**Table of minimum direct gaps for crystals that contain gallium**

Using GPAW 26.7.0, the minimum direct gaps of 9 crystals that contain gallium were calculated with HSE06@PBE. The results are tabulated below. Structural relaxation had been carried out separately, with PBEsol, prior to these calculations. The mean atomic mass was obtained from the formula, not from the calculations.

```
crystal     structure  mean atomic mass (u)  minimum direct gap (eV)
Ga3In5Te8          C2                 112.8                    0.705
GaAlSb2            Pm                  85.1                    1.092
Ga4SbAs2P3         Cm                  64.3                    0.908
AlGa2As2P       I-4m2                  57.9                    2.151
AlGaAg2O4          Pc                  47.1                    2.167
Ca2Ga2HgO6       R-3m                  46.9                    2.125
Al2GaInP4       I-42m                  45.3                    2.423
Al2Ga3InN6       P31m                  38.5                    3.350
Al2Ga3InN6         R3                  38.5                    3.230
```

Where the mean atomic mass is higher, the minimum direct gap is usually smaller. An exception is seen for GaAlSb2 and Ga4SbAs2P3: GaAlSb2 has the higher mean atomic mass of the two (85.1 u against 64.3 u), yet its minimum direct gap is larger (1.092 eV against 0.908 eV). Al2Ga3InN6 (P31m) shows the largest minimum direct gap of the table and Ga3In5Te8 the smallest.